# Computed transverse speed of sound, minimum direct gap, longitudinal speed of sound and Poisson's ratio for crystals of two elements

Here are the transverse speed of sound, minimum direct gap, longitudinal speed of sound and Poisson's ratio of 12 crystals of two elements, as obtained from optB88-vdW calculations with VASP.

\begin{tabular}{lrrrrr}
\hline
crystal & structure & transverse speed of sound (km/s) & minimum direct gap (eV) & longitudinal speed of sound (km/s) & Poisson's ratio \\
\hline
BN & wurtzite & 10.56 & 8.35 & 16.033 & 0.117 \\
SiC & wurtzite & 7.71 & 4.08 & 12.087 & 0.157 \\
Li2O & antifluorite & 5.93 & 5.45 & 9.377 & 0.166 \\
Li2S & antifluorite & 4.53 & 4.31 & 7.265 & 0.181 \\
Li2Se & antifluorite & 3.08 & 3.44 & 4.980 & 0.190 \\
SiGe & wurtzite & 3.82 & 0.42 & 6.217 & 0.197 \\
Li2Te & antifluorite & 2.36 & 3.22 & 3.911 & 0.214 \\
GeTe & R3m & 1.99 & 0.83 & 3.349 & 0.226 \\
GeO2 & rutile & 4.51 & 1.08 & 8.027 & 0.269 \\
InP & zinc blende & 2.57 & 0.32 & 4.671 & 0.284 \\
InP & wurtzite & 2.55 & 0.37 & 4.666 & 0.287 \\
SnO2 & rutile & 3.57 & 0.72 & 6.691 & 0.301 \\
\hline
\end{tabular}

The Poisson's ratio and the minimum direct gap tend to move in opposite directions in this table. The trend breaks for GeO2 and SiGe. Although GeO2 has the higher Poisson's ratio of the two (0.269 and 0.197), its minimum direct gap is larger, at 1.08 eV against 0.42 eV. The comparison of SnO2 with InP (zinc blende) likewise goes against the trend. The Poisson's ratio of SnO2 is higher (0.301 vs. 0.284), yet the minimum direct gap of SnO2 is larger (0.72 eV vs. 0.32 eV). The Poisson's ratio rises steadily down the group in Li2O 0.166, Li2S 0.181, Li2Se 0.190, Li2Te 0.214. The Poisson's ratio ranges from 0.117 for BN up to 0.301 for SnO2.